Calculated elastic constant C11 and volume per atom of crystals of space group P-6

For 12 crystals of space group P-6, the elastic constant C11 and volume per atom were calculated with PET-OMat-S, using UPET 0.3.1, and are collected in the table. Values of mean atomic mass are taken from the formula and were not calculated.

| crystal | C11 (GPa) | mean atomic mass (u) | volume per atom (Å³) |
|---|---|---|---|
| CuPb2S3 | 65 | 95.69 | 29.14 |
| CaCdGeSe3 | 60 | 77.01 | 27.55 |
| Ta2VP3 | 168 | 84.29 | 17.06 |
| Ru3Mo3SiGe2 | 337 | 84.93 | 14.74 |
| Mn3Ru3AsP2 | 284 | 67.21 | 13.61 |
| Cr6SiSnB | 252 | 52.18 | 12.30 |
| TaNbCN | 454 | 74.97 | 11.98 |
| TaNbVN3 | 447 | 61.14 | 10.91 |
| Ta3V2CrC6 | 364 | 64.07 | 10.89 |
| Ta2VN3 | 464 | 75.81 | 10.84 |
| TiMoN2 | 436 | 42.96 | 10.60 |
| TiCrN2 | 403 | 31.97 | 9.55 |

Crystals with a larger volume per atom mostly have a lower elastic constant C11. One exception is given by TaNbCN and TiCrN2, with values of volume per atom of 11.98 Å³ and 9.55 Å³ and values of elastic constant C11 of 454 GPa and 403 GPa. Here the crystal with the larger volume per atom, TaNbCN, has the higher elastic constant C11.

The synthesis of all of these crystals is not shown to be possible by such calculations. Some exist only on paper.